For 12 crystals that contain nickel, the net spin moments per atom were calculated with WC in FLEUR. The values are given below. Geometries: relaxed earlier with PBE. Unlike the other columns, the mean atomic mass is fixed by the formula.

\begin{tabular}{lrrr}
\hline
crystal & structure & net moment per atom (μB) & mean atomic mass (u) \\
\hline
V2CoNi3Sn2 & Pn-3m & 0.33 & 71.79 \\
CoNi9Pt2 & P4/mmm & 0.70 & 81.44 \\
CrFeNiPt & P4mm & 0.87 & 90.40 \\
Fe2Ni2PdIr3 & Pmm2 & 0.93 & 114.02 \\
FeCo2NiPt4 & P-4m2 & 1.04 & 126.59 \\
Fe3CoNi4Pt4 & Pmm2 & 1.25 & 103.46 \\
Co10NiCu & P3m1 & 1.41 & 59.30 \\
Cr5NiTe6 & P-3m1 & 1.47 & 90.36 \\
FeCoNi & P2/m & 1.63 & 57.82 \\
MnFeCoNi & Pmmn & 1.85 & 57.10 \\
MnFe4Ni2 & R-3m & 1.88 & 56.53 \\
Fe13Ni3 & P4/mmm & 2.18 & 56.38 \\
\hline
\end{tabular}

Net spin moment per atom: maximum for Fe13Ni3 (2.18 μB), minimum for V2CoNi3Sn2 (0.33 μB). As a rule, the mean atomic mass falls as the net spin moment per atom rises in this table. An exception is FeCo2NiPt4: its net spin moment per atom is larger than that of V2CoNi3Sn2 (1.04 μB against 0.33 μB), yet its mean atomic mass is higher (126.59 u against 71.79 u). Split by whether they contain platinum, the crystals give mean net spin moments per atom of 0.96 μB (4 crystals) and 1.46 μB (the rest).